Distance to the site's neighbours and change in volume per atom for a set of point defects in crystals that contain gallium

The table below lists the distance to the site's neighbours and change in volume per atom of 11 point defects in crystals that contain gallium. All values were calculated with PET-OMat-S in UPET.

<table>
<tr><th>crystal</th><th>crystal structure</th><th>defect</th><th>mean distance to neighbours (Å)</th><th>change in volume (%)</th></tr>
<tr><td>GaBAs2</td><td>P3m1</td><td>25% Te</td><td>2.34</td><td>9.1</td></tr>
<tr><td>GaInAsP</td><td>Cm</td><td>12.5% Pb</td><td>2.77</td><td>2.5</td></tr>
<tr><td>AlGa2PN2</td><td>Cm</td><td>Cd-doped, cell of 24 atoms</td><td>2.33</td><td>1.9</td></tr>
<tr><td>Ti2GaC</td><td>P6_3/mmc</td><td>25% B</td><td>2.17</td><td>1.7</td></tr>
<tr><td>Ga6AsP5</td><td>Pm</td><td>16.7% Ge</td><td>2.42</td><td>1.4</td></tr>
<tr><td>Ga8AsP7</td><td>F-43m</td><td>14.3% Si</td><td>2.39</td><td>1.3</td></tr>
<tr><td>Ga3AlAs4</td><td>Pmm2</td><td>Ge-doped, cell of 32 atoms</td><td>2.50</td><td>0.6</td></tr>
<tr><td>Al3GaSb2P2</td><td>P-4m2</td><td>S-doped, cell of 32 atoms</td><td>2.51</td><td>0.1</td></tr>
<tr><td>AlGaIn2Sb4</td><td>P-4m2</td><td>12.5% Sn</td><td>2.77</td><td>0.1</td></tr>
<tr><td>Ga2SbAs</td><td>R3m</td><td>Ge-doped, cell of 28 atoms</td><td>2.49</td><td>−0.2</td></tr>
<tr><td>Al4GaN5</td><td>R3m</td><td>Ge-doped, cell of 40 atoms</td><td>1.90</td><td>−0.5</td></tr>
</table>

The distance to the site's neighbours hardly separates GaBAs2 with 25% Te (2.34 Å) from Cd-doped AlGa2PN2 (2.33 Å). The change in volume per atom does, with 9.1 % against 1.9 %. Knowing the distance to the site's neighbours of a crystal in this table says little about its change in volume per atom. The mean distance to the site's neighbours is 2.59 Å for the 3 crystals that contain antimony. It is 2.35 Å for all other crystals in the table.